# Computed lattice parameter b, formation energy and mean nearest-neighbour distance for crystals of space group Pm that contain tellurium

Using VASP at the r2SCAN+rVV10 level, I obtained the lattice parameter b, formation energy and mean nearest-neighbour distance for 9 crystals of space group Pm that contain tellurium, as tabulated below.

| crystal | b (Å) | formation energy (eV/atom) | mean nearest-neighbour distance (Å) |
|---|---|---|---|
| Ge3PbTe4 | 4.2194 | −0.1229 | 2.813 |
| PtMoTe2Se2 | 3.6396 | −0.2390 | 2.563 |
| WTeSe | 3.4215 | −0.3185 | 2.599 |
| Ge4TeSeSO | 3.6341 | −0.3377 | 2.325 |
| SnPbTeSe | 4.4141 | −0.4512 | 2.961 |
| Pb4Te2SeS | 4.4253 | −0.5725 | 2.993 |
| Pb8Te3Se4S | 4.4242 | −0.5851 | 3.028 |
| Pb4TeSeS2 | 4.3380 | −0.6025 | 2.933 |
| Zr3WTe7Se | 3.8156 | −0.7476 | 2.794 |

In terms of lattice parameter b, Pb4Te2SeS (4.4253 Å) and WTeSe (3.4215 Å) mark the two ends of the set. A larger lattice parameter b mostly goes along with a larger mean nearest-neighbour distance in this set. Compare PtMoTe2Se2 and WTeSe. The lattice parameter b of PtMoTe2Se2 is larger (3.6396 Å against 3.4215 Å), but its mean nearest-neighbour distance is smaller (2.563 Å against 2.599 Å), contrary to the tendency. Among the crystals, 5 contain lead. Their mean lattice parameter b is 4.3642 Å, compared with 3.6277 Å for the others.